Calculated density and maximum zone-centre phonon frequency without LO shift for crystals that contain arsenic

Below are 15 crystals that contain arsenic. For each, the density and maximum zone-centre phonon frequency without LO shift are given. The values come from PBEsol calculations in the unnamed code.

```
crystal      structure  density (g/cm³)  max. phonon at Γ, no LO shift (cm⁻¹)
In2AsP            R-3m              6.5                                 210.0
GaIn4As5           R3m              5.5                                 246.5
AgGeAs        P4_2/mmc              6.5                                 280.9
In3As2P           Pmm2              5.3                                 315.1
Ca3GeAs          Pm-3m              2.8                                 316.4
Ga4SbAsP2        I-42m              4.9                                 332.6
Ga2In3As2P3        R3m              5.0                                 333.9
MgSiAs2          I-42d              3.6                                 388.6
SiSnAs2          I-42d              5.3                                 388.9
SiPbAs2          I-42d              6.6                                 397.3
Al3In5As4P4         Cm              4.5                                 401.8
Al3AsP2          P-4m2              2.8                                 461.7
Y2TaAs3O          Immm              6.9                                 535.5
AlGa2AsN2         Imm2              5.2                                 638.1
AlGa2AsN4        P-4m2              5.1                                 674.2
```

In this table the maximum zone-centre phonon frequency without LO shift and the density show no clear relation. A close maximum zone-centre phonon frequency without LO shift does not imply a close density. For MgSiAs2 the values are 388.6 cm⁻¹ and 3.6 g/cm³. For SiSnAs2 they are 388.9 cm⁻¹ and 5.3 g/cm³. A calculated result says nothing about synthesis. Some of these crystals are known only on paper.